## Calculated maximum zone-centre phonon frequency without LO shift and shear modulus for crystals of space group Immm

Below are maximum zone-centre phonon frequency without LO shift and shear modulus for 17 crystals of space group Immm. The values come from PET-OMat-S calculations run in UPET. The mean atomic mass is not a calculated result. It follows from the formula.

| crystal | max. phonon at Γ, no LO shift (cm⁻¹) | shear modulus (GPa) | mean atomic mass (u) |
|---|---|---|---|
| Mg2ZnTeSe2 | 216 | 33 | 67 |
| Ta2MoSi6 | 378 | 135 | 70 |
| Pb5SeS4 | 216 | 25 | 124 |
| YSc4N5 | 623 | 141 | 34 |
| Sr3Ni2O5 | 546 | 54 | 46 |
| InNi2Sb | 144 | 5 | 88 |
| CoNi2Sn6 | 183 | 29 | 99 |
| HfTi2C3 | 651 | 155 | 52 |
| Zn2Cu3 | 210 | 38 | 64 |
| NaCr2AgF8 | 544 | 20 | 32 |
| Sc2AlP3 | 338 | 58 | 35 |
| TaNbSi2 | 378 | 77 | 83 |
| Hf2Ta3C5 | 629 | 188 | 96 |
| VCu2 | 263 | 56 | 59 |
| FeCo4 | 261 | 76 | 58 |
| Nb2MoSi6 | 372 | 131 | 50 |
| Hf2TaC3 | 643 | 186 | 96 |

Of all entries, HfTi2C3 shows the highest maximum zone-centre phonon frequency without LO shift (651 cm⁻¹) and InNi2Sb the lowest (144 cm⁻¹). As a rule, where the shear modulus is higher, the maximum zone-centre phonon frequency without LO shift is higher too. Against the trend, FeCo4 has a higher shear modulus than NaCr2AgF8, 76 GPa against 20 GPa, and a maximum zone-centre phonon frequency without LO shift that is lower, 261 cm⁻¹ against 544 cm⁻¹. Averaged over the 3 crystals that contain hafnium, the maximum zone-centre phonon frequency without LO shift comes to 641 cm⁻¹. Over the others it comes to 334 cm⁻¹.